Values of elastic constant C33, elastic constant C12 and volume per atom for crystals of space group P-6m2 that contain nitrogen

Each row holds one of 12 crystals of space group P-6m2 that contain nitrogen. The columns give elastic constant C33, elastic constant C12 and volume per atom. The values come from calculations with MACE-MPA-0 in MACE.

| crystal | C33 (GPa) | C12 (GPa) | volume per atom (Å³) |
|---|---|---|---|
| W4MoN5 | 952.5 | 392.1 | 9.86 |
| VCrMo2N4 | 728.0 | 270.8 | 9.30 |
| NbCrMo2N4 | 774.8 | 259.4 | 9.89 |
| VMo2N3 | 711.7 | 254.0 | 9.65 |
| TaCrMo2N4 | 678.9 | 246.9 | 9.95 |
| Nb4VC2N3 | 664.5 | 245.6 | 10.82 |
| TiNb2N3 | 719.9 | 216.0 | 10.57 |
| Ga2CuSiN4 | 220.8 | 204.2 | 10.48 |
| La2HfN2O2 | 277.3 | 158.5 | 16.39 |
| ZrHfN2 | 507.3 | 138.9 | 11.96 |
| Ti2BrN | 294.2 | 63.1 | 13.87 |
| Ba6SiTeN2 | 51.6 | 21.0 | 32.05 |

The volume per atom ranges from 9.30 Å³ for VCrMo2N4 to 32.05 Å³ for Ba6SiTeN2. A higher elastic constant C12 mostly goes with a smaller volume per atom. This is a tendency, not a strict rule. The tendency fails for Nb4VC2N3 and Ga2CuSiN4. The elastic constant C12 is 245.6 GPa for Nb4VC2N3 and 204.2 GPa for Ga2CuSiN4. The volume per atom is 10.82 Å³ for Nb4VC2N3 and 10.48 Å³ for Ga2CuSiN4, so that of Nb4VC2N3 is larger. In the series VCrMo2N4 9.30 Å³, NbCrMo2N4 9.89 Å³, TaCrMo2N4 9.95 Å³, one element moves down a group. The volume per atom grows with every step.